Computed density and volume per atom of crystals of space group P4/nmm

For 15 crystals of space group P4/nmm, the table gives the density and volume per atom as calculated with MACE-MPA-0+D3(BJ). The calculations were run in MACE. The mean atomic mass is given by the formula alone, so it is not a calculated result.

```
crystal  density (g/cm³)  mean atomic mass (u)  volume per atom (Å³)
LiBeAs              3.68                    30                13.672
ZrSiS               5.14                    50                16.293
ZnSn2O3             5.71                    58                16.997
CeHfO4              8.81                    64                12.014
BaClF               4.49                    64                23.617
ScBiS2O             5.70                    67                19.448
LiSbSe2             5.07                    72                23.456
ZnSe                5.28                    72                22.692
YBiS2O              5.95                    76                21.088
Sb2Se2O             6.34                    83                21.860
LaBiS2O             6.37                    86                22.305
SnPbO2              7.60                    89                19.546
Bi2S2O              7.68                   100                21.529
SrPbBr4             5.16                   102                32.952
AgI                 6.45                   117                30.226
```

- Crystals with a higher mean atomic mass mostly have a larger volume per atom as well.
- This does not hold for SnPbO2 and BaClF. Although SnPbO2 has a higher mean atomic mass, 89 u against 64 u, its volume per atom of 19.546 Å³ is smaller than the 23.617 Å³ of BaClF.
- Of Bi2S2O and LiSbSe2, Bi2S2O has the higher mean atomic mass, 100 u to 72 u, and still its volume per atom (21.529 Å³) is smaller than that of LiSbSe2 (23.456 Å³). So this pair breaks the tendency too.
- Of all the crystals here, SrPbBr4 has the largest volume per atom (32.952 Å³), while CeHfO4 has the smallest (12.014 Å³).
- The volume per atom rises steadily along the series ScBiS2O 19.448 Å³, YBiS2O 21.088 Å³, LaBiS2O 22.305 Å³, in which one element descends its group of the periodic table.

Whether every one of these crystals can be made is not something these calculations can tell us, and a few exist only on paper.